## Calculated net spin moment per atom and formation energy for crystals that contain lanthanum

This table holds net spin moment per atom and formation energy for 6 crystals that contain lanthanum. The values come from PBEsol calculations run in SIESTA. The mean atomic mass needs no calculation, since the formula already fixes it.

| crystal | structure | net moment per atom (μB) | formation energy (eV/atom) | mean atomic mass (u) |
|---|---|---|---|---|
| LaCoP3 | C2/m | 0.1 | -0.464 | 58 |
| LaFe2SbO6 | R3 | 0.6 | -1.929 | 47 |
| LaAl2FeO6 | Fm-3m | 0.5 | -2.629 | 34 |
| BaLa2FeO6 | R-3 | 0.2 | -2.641 | 57 |
| SrLa2FeO6 | R-3 | 0.2 | -2.740 | 52 |
| CaLa2FeO6 | R-3 | 0.2 | -2.847 | 47 |

For the net spin moment per atom, the two ends of the table are LaCoP3 at 0.1 μB and LaFe2SbO6 at 0.6 μB. Crystals with a higher mean atomic mass mostly have a smaller net spin moment per atom. An exception appears with LaFe2SbO6 (mean atomic mass 47 u, net spin moment per atom 0.6 μB) and LaAl2FeO6 (mean atomic mass 34 u, net spin moment per atom 0.5 μB): the crystal with the higher mean atomic mass, LaFe2SbO6, has the larger net spin moment per atom.